Using MACE 0.3.16 at the MACE-MPA-0 level, we calculated the distance to the site's neighbours and change in volume per atom of 7 silver-doped crystals. The values are listed below.

```json
[
  {"crystal": "CoNiSn4", "crystal structure": "P4/mmm", "defect": "Ag-doped, cell of 24 atoms", "mean distance to neighbours (Å)": 2.8578, "change in volume (%)": 3.7},
  {"crystal": "SiC", "crystal structure": "P6_3mc", "defect": "Ag-doped, cell of 32 atoms", "mean distance to neighbours (Å)": 2.1216, "change in volume (%)": 2.4},
  {"crystal": "Mg2ZnS3", "crystal structure": "Immm", "defect": "Ag-doped, cell of 30 atoms", "mean distance to neighbours (Å)": 2.7081, "change in volume (%)": 2.3},
  {"crystal": "MgZn2O3", "crystal structure": "P31m", "defect": "Ag-doped, cell of 36 atoms", "mean distance to neighbours (Å)": 2.2807, "change in volume (%)": 1.7},
  {"crystal": "Ti2Cu", "crystal structure": "I4/mmm", "defect": "Ag-doped, cell of 27 atoms", "mean distance to neighbours (Å)": 2.8190, "change in volume (%)": 1.3},
  {"crystal": "FePd3", "crystal structure": "Cu3Au type", "defect": "Ag-doped, cell of 32 atoms", "mean distance to neighbours (Å)": 2.7860, "change in volume (%)": 0.4},
  {"crystal": "Li3NbS4", "crystal structure": "P-43m", "defect": "Ag-doped, cell of 32 atoms", "mean distance to neighbours (Å)": 2.6124, "change in volume (%)": -0.1}
]
```

In this table there is no clear relation between the change in volume per atom and the distance to the site's neighbours.